This log entry collects the density, bulk modulus and Poisson's ratio of 17 crystals that contain gadolinium, calculated at the PET-OMat-S level in UPET.

| crystal | density (g/cm³) | bulk modulus (GPa) | Poisson's ratio |
|---|---|---|---|
| GdCoAgB2 (I-4m2) | 8.8 | 144.61 | 0.30 |
| GdMgHgPt (F-43m) | 11.2 | 75.76 | 0.47 |
| LaGdB12 (Fm-3m) | 5.0 | 163.80 | 0.26 |
| GdLuTe2 (R-3m) | 8.4 | 58.42 | 0.34 |
| GdY (R-3m) | 6.3 | 33.52 | 0.30 |
| Th2GdFe9 (R3m) | 10.0 | 91.84 | 0.35 |
| GdZn (CsCl type) | 7.9 | 51.75 | 0.26 |
| GdCuSb (P6_3/mmc) | 8.4 | 69.76 | 0.24 |
| ThGd2Fe9 (R3m) | 9.4 | 93.32 | 0.33 |
| GdAgPb (P6_3/mmc) | 10.2 | 56.36 | 0.28 |
| GdCrGe3 (P6_3/mmc) | 7.7 | 98.92 | 0.30 |
| GdScSi2 (Amm2) | 5.3 | 87.55 | 0.24 |
| GdYGe2 (Amm2) | 6.9 | 67.76 | 0.22 |
| GdCoNi4 (Cmmm) | 9.1 | 139.60 | 0.30 |
| GdHf2Ge2 (I4/mmm) | 10.0 | 88.85 | 0.32 |
| GdYAs2 (R-3m) | 6.5 | 69.88 | 0.24 |
| GdYP2 (R-3m) | 5.5 | 79.27 | 0.23 |

Of all entries, GdMgHgPt comes out with the highest density (11.2 g/cm³) and LaGdB12 with the lowest density (5.0 g/cm³). There is a general tendency for a higher density to come with a higher Poisson's ratio. Not every pair follows the tendency. The density of GdAgPb is higher than that of GdLuTe2 (10.2 g/cm³ versus 8.4 g/cm³), while its Poisson's ratio of 0.28 is lower than the 0.34 of GdLuTe2. Also off the trend are GdCuSb and GdY. The density of GdCuSb is higher (8.4 g/cm³ against 6.3 g/cm³), while its Poisson's ratio is lower than that of GdY (0.24 against 0.30).